## Calculated surface energy and mean nearest-neighbour distance for films that contain caesium

Below are 10 films that contain caesium with their surface energy and mean nearest-neighbour distance, all computed at the SevenNet-l3i5 level using SevenNet.

| crystal | crystal structure | film | surface energy (J/m²) | mean nearest-neighbour distance (Å) |
|---|---|---|---|---|
| CsC8(10-10) | P6/mmm | 4.3 Å | 2.075 | 1.50 |
| Cs3AlF6(110) | Fm-3m | 6.5 Å | 0.252 | 2.15 |
| Cs2YAgF6(110) | Fm-3m | 10.0 Å | 0.237 | 2.39 |
| Cs2O(11-20) | R-3m | 6.4 Å | 0.227 | 2.64 |
| CsRbGeF6(110) | F-43m | 12.7 Å | 0.142 | 2.10 |
| CsNaAu2(110) | P4/mmm | 5.6 Å | 0.121 | 3.08 |
| Cs3K2AgSb2(11-20) | R-3m | 9.3 Å | 0.119 | 3.33 |
| CsTlI2(10-10) | P-3m1 | 13.5 Å | 0.066 | 3.55 |
| CsNa2Bi(110) | Heusler | 8.6 Å | 0.053 | 3.46 |
| Cs2PtI3Cl3(11-20) | R3m | 4.0 Å | 0.044 | 2.72 |

The highest surface energy in the table belongs to CsC8(10-10) (2.075 J/m²), the lowest to Cs2PtI3Cl3(11-20) (0.044 J/m²). Crystals with a higher surface energy tend to have a smaller mean nearest-neighbour distance.

Cs2YAgF6(110) runs against this trend: its surface energy is higher than that of CsRbGeF6(110) (0.237 J/m² against 0.142 J/m²), yet its mean nearest-neighbour distance, at 2.39 Å, is larger than the 2.10 Å of CsRbGeF6(110). Here too the tendency fails, for Cs3K2AgSb2(11-20) and Cs2PtI3Cl3(11-20). Cs3K2AgSb2(11-20) has the higher surface energy (0.119 J/m² against 0.044 J/m²), and still its mean nearest-neighbour distance is larger (3.33 Å against 2.72 Å for Cs2PtI3Cl3(11-20)).